This table gives calculated values, not measured ones: the densities of states near the Fermi level of 11 crystals of three elements, obtained with LDA in FLEUR MaX-R8.1. All calculations use structures relaxed beforehand with PBE. The formula alone fixes the mean atomic mass, so this column is not a calculated result.

| crystal | structure | mean atomic mass (u) | DOS within 0.2 eV of the Fermi level (states/eV per atom) |
|---|---|---|---|
| CsNaAu2 | P4/mmm | 137 | 0.080 |
| Al2Cu3Pt3 | R-3m | 104 | 0.320 |
| TaNbN | P3m1 | 96 | 0.398 |
| ZrTa3Si4 | Pm | 93 | 0.542 |
| Rh6SiGe | P4/mmm | 90 | 1.172 |
| ScAgSe2 | P4/mmm | 78 | 0.343 |
| Ni3PtSi4 | P4mm | 60 | 0.298 |
| Si6GePb | P3m1 | 56 | 0.162 |
| CaOsO3 | I4/mcm | 56 | 0.561 |
| Zr4C3N | Pm-3m | 52 | 0.201 |
| Al2CoCu | Heusler | 44 | 0.525 |

The density of states near the Fermi level ranges from 0.080 states/eV per atom for CsNaAu2 to 1.172 states/eV per atom for Rh6SiGe. Sorting by mean atomic mass leaves the density of states near the Fermi level without a recognizable pattern.